This table contains maximum atomic spin moment and work function of 16 films with (001) faces that contain iron. The values come from PBE calculations run in Quantum ESPRESSO.

\begin{tabular}{lrrrr}
\hline
crystal & crystal structure & film & max. spin moment of an atom (μB) & work function (eV) \\
\hline
SrMgFeO4(001) & – & 12 Å, Mg at the surface & 2.449 & 4.656 \\
FeCo2Ni2Pd(001) & – & 12 Å, Pd at the surface & 2.759 & 4.993 \\
Sr2FeO4(001) & – & 12 Å, Sr at the surface & 2.678 & 2.472 \\
FeB(001) & – & 7 Å, B at the surface & 1.699 & 4.909 \\
LiFeO2(001) & I4\_1/amd & 8.4 Å & 3.353 & 4.311 \\
Fe3Cu2(001) & – & 9 Å, Cu at the surface & 2.560 & 4.441 \\
Ti2Fe(001) & – & 12 Å, Fe at the surface & 2.514 & 4.121 \\
FeMo2(001) & Fmmm & 12.9 Å & 2.348 & 4.906 \\
FeMo2As3(001) & – & 10 Å, Fe at the surface & 2.311 & 3.974 \\
Fe2Ag3(001) & – & 10 Å, Fe at the surface & 3.120 & 4.104 \\
In3Fe2(001) & – & 12 Å, Fe at the surface & 2.395 & 3.717 \\
Fe2NiPt3(001) & P2/m & 6.6 Å & 3.183 & 5.109 \\
Fe3Co2(001) & – & 9 Å, Co at the surface & 2.617 & 4.574 \\
SrFePbO4(001) & – & 12 Å, Pb at the surface & 2.581 & 3.597 \\
Fe(001) & bcc & 11.3 Å & 2.976 & 3.948 \\
FeCo2Ni2Ru(001) & – & 12 Å, Ru at the surface & 2.763 & 5.194 \\
\hline
\end{tabular}

The largest maximum atomic spin moment in the table belongs to LiFeO2(001) (3.353 μB), the smallest to FeB(001) (1.699 μB). In this table, maximum atomic spin moment and work function appear unrelated.